### A computational survey of gap between filled and empty levels and maximum atomic spin moment in point defects in crystals that contain sulfur

For 8 point defects in crystals that contain sulfur, the gap between filled and empty levels and maximum atomic spin moment given below were computed with VASP at the PBE0 level. The crystal structures were relaxed beforehand with PBEsol.

```
crystal	crystal structure	defect	gap between filled and empty levels (eV)	max. spin moment of an atom (μB)
Mg2ZnCdS4	Pm	P-doped, cell of 32 atoms	1.776	0.32
CdS	wurtzite	Bi-doped, cell of 36 atoms	1.210	0.31
ZnHgSeS	P3m1	Sb-doped, cell of 36 atoms	1.039	0.22
Al2CdS4	spinel	Al vacancy, cell of 27 atoms	0.959	0.23
Cr2S3	R-3	B interstitial, cell of 31 atoms	0.929	3.14
ZnHgS2	P3m1	Li-doped, cell of 36 atoms	0.844	0.07
Zn3Cd3Se2S4	P3m1	Bi-doped, cell of 36 atoms	0.698	0.20
In4SnS8	R3m	P-doped, cell of 26 atoms	0.000	0.32
```

A comparison of the maximum atomic spin moment with the gap between filled and empty levels yields no discernible pattern across this set. Among the crystals considered, the B interstitial in Cr2S3 has the largest maximum atomic spin moment (3.14 μB), while Li-doped ZnHgS2 has the smallest (0.07 μB).